The density of states near the Fermi level and formation energy of crystals that contain iron

Below you will find 16 crystals that contain iron. Their density of states near the Fermi level and formation energy were calculated with PBE, and VASP 6.6.1 was the program used.

```
crystal,DOS within 0.2 eV of the Fermi level (states/eV per atom),formation energy (eV/atom)
Fe2Cu2SbAs (P4mm),0.5,0.0038
ZrFeP (P-62m),0.5,-1.0306
Fe3Co2 (P4/mmm),0.6,-0.0575
MnFeNi3Pt3 (P4mm),0.7,-0.1868
Fe3Si (Pm-3n),0.8,-0.2648
FeAuP (P-62m),0.8,0.2841
Fe4Ni (I4/m),0.9,0.0138
Fe3CoNi2 (C2/m),0.9,-0.0275
Fe7Pd (Cmmm),0.9,0.0438
Cd2Fe3Ni3C2 (P4mm),0.9,0.0656
Fe2CoNi3 (C2),1.0,-0.0317
FeNiO2 (P4/mmm),1.0,-0.7020
MnFeNiPd (Pmmm),1.0,-0.0091
FeCo2NiB2 (Cm),1.1,-0.2399
Fe4Co3 (R-3m),1.1,0.0770
NdFeSi (P4/nmm),1.7,-0.5808
```

A quick scan shows that the formation energy ranges from -1.0306 eV/atom for ZrFeP up to 0.2841 eV/atom for FeAuP. It is worth checking whether formation energy and density of states near the Fermi level are related. For these crystals, no clear link can be seen.